**The gap between filled and empty levels and defect formation energy of gallium vacancies**

Using PBE in CP2K, we calculated the gap between filled and empty levels and defect formation energy of 6 gallium vacancies, and the results are collected in the table below.

| crystal | crystal structure | defect | gap between filled and empty levels (eV) | defect formation energy (eV) |
|---|---|---|---|---|
| Ga2InN3 | P3m1 | Ga vacancy (site 1 of 4), cell of 35 atoms | 0.068 | 6.48 |
| GaAlN2 | P3m1 | Ga vacancy (site 3 of 3), cell of 47 atoms | 0.280 | 6.71 |
| Al2Ga4Sb3P3 | P-4m2 | Ga vacancy (site 2 of 2), cell of 23 atoms | 0.000 | 2.32 |
| Al3Ga2InN6 | Cm | Ga vacancy (site 2 of 2), cell of 35 atoms | 0.039 | 6.80 |
| Ga5InP6 | Cm | Ga vacancy (site 4 of 5), cell of 23 atoms | 0.000 | 3.97 |
| AlGa3AsP3 | R3m | Ga vacancy (site 3 of 3), cell of 31 atoms | 0.000 | 4.15 |

Although the Ga vacancy in GaAlN2 and the Ga vacancy in Al3Ga2InN6 barely differ in defect formation energy (6.71 eV and 6.80 eV), their gap between filled and empty levels is clearly different (0.280 eV and 0.039 eV). A higher defect formation energy tends to go with a larger gap between filled and empty levels in this table. One pair that breaks the pattern is the Ga vacancy in Al3Ga2InN6 and the Ga vacancy in Ga2InN3. Although the Ga vacancy in Al3Ga2InN6 has a higher defect formation energy (6.80 eV, compared with 6.48 eV for the Ga vacancy in Ga2InN3), its gap between filled and empty levels is smaller (0.039 eV, compared with 0.068 eV). Averaged over the 3 crystals that contain phosphorus, the gap between filled and empty levels is 0.000 eV. For the others, it is 0.129 eV.

The defects are taken to be neutral, and the energies count atoms as exchanged with the elements in their pure form.